Calculated energy above the bulk and band gap for sheets that contain indium

Below are the energy above the bulk and band gap of 13 sheets that contain indium. The calculations used PBE+D3(BJ) as implemented in VASP 6.6.1.

| crystal | form | energy above the bulk (J/m²) | band gap (eV) |
|---|---|---|---|
| InAgCl4 | 2 layers | 0.20 | 1.936 |
| LiInI2Br2 | 2 layers | 0.22 | 1.567 |
| YInTe2Cl2 | 2 layers | 0.23 | 1.455 |
| AlInCdS4 | 2 layers | 0.30 | 0.843 |
| MgIn2Se4 | 2 layers | 0.30 | 0.592 |
| GaIn5Se4S2 | 2 layers | 0.31 | 1.158 |
| GaIn5Se5S | 2 layers | 0.31 | 1.162 |
| AlInTe3 | 2 layers | 0.35 | 0.000 |
| TaInSe2S2 | single layer | 0.37 | 0.287 |
| InSb3Te4Se2 | single layer | 0.48 | 0.315 |
| VInSe4 | 2 layers | 0.58 | 0.000 |
| AlIn3Bi2Sb2 | single layer | 0.78 | 0.000 |
| Zn2In2S5 | single layer | 0.83 | 0.000 |

Of all entries, Zn2In2S5 has the highest energy above the bulk (0.83 J/m²) and InAgCl4 the lowest energy above the bulk (0.20 J/m²). Compared pair by pair, the crystal whose energy above the bulk is higher usually has the smaller band gap. GaIn5Se4S2 and MgIn2Se4 go against this tendency. GaIn5Se4S2 has the higher energy above the bulk (0.31 J/m² against 0.30 J/m²), yet its band gap is larger: 1.158 eV against 0.592 eV. Likewise, the band gap of GaIn5Se5S is larger than that of AlInCdS4 (1.162 eV against 0.843 eV), even though GaIn5Se5S has the higher energy above the bulk, 0.31 J/m² against 0.30 J/m².